### Mean nearest-neighbour distance, band gap and electronic permittivity computed for crystals of three elements

Here are 6 crystals of three elements. For each I give the mean nearest-neighbour distance, band gap and electronic permittivity as I calculated them at the PBEsol level with the unnamed code.

| crystal | mean nearest-neighbour distance (Å) | band gap (eV) | electronic relative permittivity |
|---|---|---|---|
| Be4CdTe5 (I-4m2) | 2.474 | 1.6 | 7.881 |
| MgBeC4 (Cmmm) | 1.490 | 1.9 | 5.286 |
| MgSiN2 (Pna2_1) | 1.827 | 4.0 | 4.422 |
| GeSnO4 (P6_3mc) | 1.756 | 2.0 | 2.557 |
| HfSnO4 (F-43m) | 1.927 | 3.8 | 2.313 |
| Na3LiF4 (Pm-3m) | 2.259 | 6.5 | 1.931 |

Na3LiF4 comes out on top in band gap at 6.5 eV, while Be4CdTe5 sits at the bottom with 1.6 eV. Where the electronic permittivity is higher, the band gap is mostly smaller. MgSiN2 and GeSnO4 don't fit the trend. Although MgSiN2 has the higher electronic permittivity (4.422 versus 2.557), its band gap is larger: 4.0 eV against 2.0 eV.